The table lists substitution energy and distance to the site's neighbours for 10 point defects in crystals that contain aluminium. We compute every value with r2SCAN, running the unnamed code.

| crystal | crystal structure | defect | substitution energy (eV) | mean distance to neighbours (Å) |
|---|---|---|---|---|
| AlAgHg2S4 | I-42m | In-doped, cell of 32 atoms | -0.4 | 2.513 |
| AlCo | CsCl type | Ni-doped, cell of 32 atoms | 0.0 | 2.460 |
| AlGa | Pm | Cd-doped, cell of 32 atoms | 0.5 | 2.938 |
| Al4SbAs2P | P-42m | Se-doped, cell of 32 atoms | 0.6 | 2.575 |
| Al3CuPt | P3m1 | Pd-doped, +2% biaxial strain in the (0001) plane, cell of 45 atoms | 0.7 | 2.681 |
| MnAl12 | Im-3 | Cd-doped, cell of 26 atoms | 0.8 | 2.833 |
| AlPt3 | Cu3Au type | Ga-doped, cell of 32 atoms | 1.0 | 2.766 |
| Al6C3N2 | R-3m | Ga-doped, cell of 44 atoms | 1.3 | 1.933 |
| MnAlGe | P4/nmm | Hg-doped, cell of 24 atoms | 1.5 | 2.769 |
| AlGaO3 | R32 | Zr-doped, cell of 40 atoms | 2.6 | 2.102 |

If we plot distance to the site's neighbours against substitution energy for these crystals, we get no clear pattern. If we scan the distance to the site's neighbours column, Cd-doped AlGa comes out on top and Ga-doped Al6C3N2 ends up at the bottom.